For 7 crystals of space group I4/mmm that contain nitrogen, the following table gives the density of states near the Fermi level and lattice parameter a as calculated with HISS in the unnamed code. The mean atomic mass is fixed by the formula, so it is not a calculated result like the rest.

| crystal | DOS within 0.2 eV of the Fermi level (states/eV per atom) | a (Å) | mean atomic mass (u) |
|---|---|---|---|
| Ti3C2N | 0.2 | 3.01 | 30 |
| TiNb2CN2 | 0.3 | 3.06 | 46 |
| Nb2VCN2 | 0.3 | 3.02 | 46 |
| Zr3C2N | 0.2 | 3.28 | 52 |
| ZrNb2CN2 | 0.3 | 3.17 | 53 |
| Nb2MoCN2 | 0.3 | 3.08 | 54 |
| Hf3C2N | 0.1 | 3.25 | 96 |

On the whole, crystals with a larger lattice parameter a also have a higher mean atomic mass, though not every pair follows this. Zr3C2N goes against this: its lattice parameter a is larger than that of Nb2MoCN2 (3.28 Å against 3.08 Å), yet its mean atomic mass is lower (52 u against 54 u).